## Worked example: minimum direct gap, effective hole mass and effective electron mass of crystals that contain sulfur

Using VASP at the mBJ level, we computed the minimum direct gap, effective hole mass and effective electron mass of 8 crystals that contain sulfur. The table collects these results. Before the calculations, all structures were relaxed with a different method, PBEsol. Unlike the other values, the mean atomic mass needs no calculation beyond the formula.

```
crystal            minimum direct gap (eV)  mean atomic mass (u)  hole mass (mₑ)  electron mass (mₑ)
MgZnHgS3 (P3m1)                        2.0                  64.4            0.67                0.28
ZnPbS2 (P3m1)                          2.2                  84.2            0.70                0.57
Zn2CdSe2S (I-4m2)                      2.6                  72.2            0.45                0.21
MgZn2CdS4 (P3m1)                       3.4                  49.5            0.78                0.29
LiZnPS4 (I-4)                          4.0                  33.1            1.19                1.35
Mg2ZnCdS4 (P4mm)                       2.8                  44.3            0.54                0.38
MgZn2S3 (P3m1)                         3.9                  41.9            0.79                0.30
Zn3Cd2S5 (R3m)                         3.0                  58.1            0.73                0.27
```

No crystal in the table exceeds LiZnPS4 in effective hole mass (1.19 mₑ), and none falls below Zn2CdSe2S (0.45 mₑ). In most cases, the crystal with the larger effective hole mass also has the larger minimum direct gap.

Compare MgZnHgS3 with Zn2CdSe2S. Although MgZnHgS3 has the larger effective hole mass of the two (0.67 mₑ against 0.45 mₑ), its minimum direct gap of 2.0 eV is smaller than the 2.6 eV of Zn2CdSe2S. Split the table into the 4 crystals that contain cadmium and the rest. The mean effective hole mass is 0.62 mₑ in the first group and 0.84 mₑ in the second.